## Computed density, formation energy and volume per atom of crystals of space group Cmcm

Calculations with r2SCAN+SOC, performed in the unnamed code, yield the density, formation energy and volume per atom of the 10 crystals of space group Cmcm listed below.

<table>
<tr><th>crystal</th><th>density (g/cm³)</th><th>formation energy (eV/atom)</th><th>volume per atom (Å³)</th></tr>
<tr><td>Al2Ru</td><td>6.2</td><td>-0.6858</td><td>13.747</td></tr>
<tr><td>ThAl2Pt</td><td>9.9</td><td>-0.8899</td><td>20.142</td></tr>
<tr><td>Ti2W</td><td>9.4</td><td>0.1352</td><td>16.468</td></tr>
<tr><td>TiV2C</td><td>5.9</td><td>-0.4708</td><td>11.452</td></tr>
<tr><td>Ti2Nb</td><td>5.9</td><td>0.0861</td><td>17.573</td></tr>
<tr><td>ZrV2C</td><td>6.6</td><td>-0.3909</td><td>12.826</td></tr>
<tr><td>Ti2Ta</td><td>8.7</td><td>0.0864</td><td>17.553</td></tr>
<tr><td>NbV2C</td><td>7.2</td><td>-0.4527</td><td>11.842</td></tr>
<tr><td>Ti2V</td><td>5.1</td><td>0.1116</td><td>15.831</td></tr>
<tr><td>BaAsF</td><td>5.3</td><td>-2.6015</td><td>24.009</td></tr>
</table>

The density ranges from 5.1 g/cm³ for Ti2V to 9.9 g/cm³ for ThAl2Pt. A relation between the formation energy and the density is not apparent from these data.

For Ti2Nb and Ti2Ta, nearly equal values of formation energy (0.0861 eV/atom, 0.0864 eV/atom) are accompanied by clearly different values of density (5.9 g/cm³, 8.7 g/cm³). Descending the group in the series Ti2V 5.1 g/cm³, Ti2Nb 5.9 g/cm³, Ti2Ta 8.7 g/cm³, the density grows from each member to the next.